Point defects in crystals that contain ruthenium: density of states near the Fermi level, distance to the site's neighbours and change in volume per atom

The table below lists the density of states near the Fermi level, distance to the site's neighbours and change in volume per atom of 8 point defects in crystals that contain ruthenium, as calculated with PBEsol in the unnamed code.

```
crystal,crystal structure,defect,DOS within 0.4 eV of the Fermi level (states/eV per atom),mean distance to neighbours (Å),change in volume (%)
BaRu2O6,P-31m,"Mn-doped, cell of 27 atoms",0.41,1.8715,-1.13
LaRu4P12,Im-3,"Mn-doped, cell of 34 atoms",0.26,2.3159,-0.37
TiRu,CsCl type,25% Mn,0.46,2.6164,-2.39
Ru,hcp,"Al-doped, cell of 36 atoms",0.83,2.6901,0.19
ThRu2,I4_1/amd,"Pt-doped, +1% biaxial strain in the (001) plane, cell of 24 atoms",1.09,2.7174,0.31
Al6Cu3IrRu4,Amm2,8.33% Ga,0.50,2.7540,0.13
NbRu3,Cu3Au type,25% Zr,1.11,2.7881,1.37
HfRu,Cmmm,"Ag-doped, −2% biaxial strain in the (110) plane, cell of 32 atoms",0.36,2.9687,0.61
```

At the upper end of the range of distances to the site's neighbours stands Ag-doped HfRu with 2.9687 Å, and at the lower end Mn-doped BaRu2O6 with 1.8715 Å. A larger distance to the site's neighbours is usually accompanied by a larger change in volume per atom in this table. An exception is TiRu with 25% Mn compared with Mn-doped BaRu2O6. Its distance to the site's neighbours is larger: 2.6164 Å versus 1.8715 Å. Its change in volume per atom is smaller: -2.39 % versus -1.13 %.